## Computed band gap, mean nearest-neighbour distance and formation energy for crystals of four elements

For 10 crystals of four elements, I calculated the band gap, mean nearest-neighbour distance and formation energy with r2SCAN as implemented in the unnamed code. The results are collected in the following table. The mean atomic mass follows from the formula alone and is not a result of the calculations.

```
crystal,mean atomic mass (u),band gap (eV),mean nearest-neighbour distance (Å),formation energy (eV/atom)
CoPt2W2Si4 (P3m1),103,0.0,2.406,0.0175
InAgAu2Sb (P3m1),148,0.0,2.814,-0.0461
TiTaRhRu (P4mm),108,0.0,2.652,-0.6069
Al3Ga2InN6 (P31m),35,2.6,1.921,-1.0120
Y2ScAlN4 (R3m),38,0.6,2.281,-1.7177
SrCaSn2O6 (Fm-3m),46,2.4,2.187,-2.3868
Sr2NbPbO6 (I4/m),57,0.0,2.139,-2.5898
SrHfAl2O6 (P4/mmm),42,2.6,1.974,-3.2007
ZrHfTi2O8 (I-4m2),41,4.0,1.850,-3.4515
Ba2ZrTiO6 (Pmm2),51,2.8,2.141,-3.4966
```

As a rule, though with some exceptions, I find a smaller mean nearest-neighbour distance for crystals whose band gap is larger. The tendency does not hold for Y2ScAlN4 and Sr2NbPbO6. The band gap of Y2ScAlN4 is larger (0.6 eV, against 0.0 eV for Sr2NbPbO6). Its mean nearest-neighbour distance is larger (2.281 Å, against 2.139 Å). Of the crystals in the table, InAgAu2Sb has the largest mean nearest-neighbour distance (2.814 Å) and ZrHfTi2O8 the smallest (1.850 Å).